### Calculated change in volume per atom and distance to the site's neighbours of point defects in crystals that contain carbon

For 15 point defects in crystals that contain carbon, the change in volume per atom and distance to the site's neighbours were calculated with PET-OMat-S. The calculations were run in UPET 0.3.1, and the results are collected in the table below.

| crystal | crystal structure | defect | change in volume (%) | mean distance to neighbours (Å) |
|---|---|---|---|---|
| SiPbC2 | P3m1 | 25% Ga | -5.289 | 2.058 |
| Zr3CN2 | P-6m2 | 16.7% Mo | -3.209 | 2.209 |
| Hf3W3C5 | Cm | 16.7% Ta | -0.813 | 2.217 |
| HfTiCN | P4/mmm | V-doped, cell of 32 atoms | -0.493 | 2.227 |
| TiNbCN | P-6m2 | 11.1% Mn | 0.007 | 2.135 |
| Si5Ge2SnC4 | P3m1 | N-doped, cell of 36 atoms | 0.146 | 2.030 |
| Si2Ge3C | P3m1 | Ga-doped, cell of 54 atoms | 0.278 | 2.357 |
| In2CS | R3m | 12.5% Hg | 0.800 | 2.307 |
| TaNbC2 | P4/mmm | Zr-doped, cell of 32 atoms | 0.903 | 2.292 |
| ZrHf2CN | R3m | 25% B | 1.191 | 2.334 |
| Si4Ge2C | Cm | Mg-doped, cell of 28 atoms | 1.563 | 2.142 |
| GeSiC2 | P-4m2 | Bi-doped, cell of 32 atoms | 2.914 | 2.197 |
| ZrTiCN | R3m | 25% Sn | 3.498 | 2.273 |
| ZnCN2 | I-42d | Se-doped, cell of 32 atoms | 5.201 | 1.779 |
| Si5Ge2C3 | I-4m2 | 20% In | 7.264 | 2.224 |

The distance to the site's neighbours does not follow the change in volume per atom in any evident way. The change in volume per atom ranges from -5.289 % for SiPbC2 with 25% Ga to 7.264 % for Si5Ge2C3 with 20% In.